For 8 point defects in crystals that contain zinc, the table gives the gap between filled and empty levels, distance to the site's neighbours and change in volume per atom, as calculated with HSE06 in the unnamed code.

```
crystal,crystal structure,defect,gap between filled and empty levels (eV),mean distance to neighbours (Å),change in volume (%)
ZnGeAs2,I-42d,"Pb-doped, cell of 40 atoms",0.83,2.6630,1.66
ZnGa2O4,spinel,"Cd-doped, cell of 56 atoms",4.23,2.1120,1.27
Mg2ZnSe2S,Cmc2_1,"Cd-doped, cell of 48 atoms",3.44,2.5811,0.98
ZnCu2SiSe4,Pmn2_1,"Ge-doped, cell of 32 atoms",1.46,2.3809,0.74
ZnCdSi2As4,I-4,"Hg-doped, cell of 64 atoms",1.60,2.6305,0.64
InGaZnO4,R3m,"Fe-doped, cell of 49 atoms",2.77,1.9576,0.26
MgZn6Te2Se5,R3m,"Fe-doped, cell of 42 atoms",1.09,2.6285,0.14
Zn3Cd2Se4S,R3m,"Mg-doped, cell of 40 atoms",1.87,2.4909,-0.56
```

Distance to the site's neighbours and gap between filled and empty levels mostly run opposite: a larger distance to the site's neighbours usually means a smaller gap between filled and empty levels. Cd-doped Mg2ZnSe2S and Ge-doped ZnCu2SiSe4 go against this. Cd-doped Mg2ZnSe2S has the larger distance to the site's neighbours (2.5811 Å against 2.3809 Å), yet its gap between filled and empty levels is larger: 3.44 eV against 1.46 eV. Gap between filled and empty levels: maximum 4.23 eV (Cd-doped ZnGa2O4), minimum 0.83 eV (Pb-doped ZnGeAs2).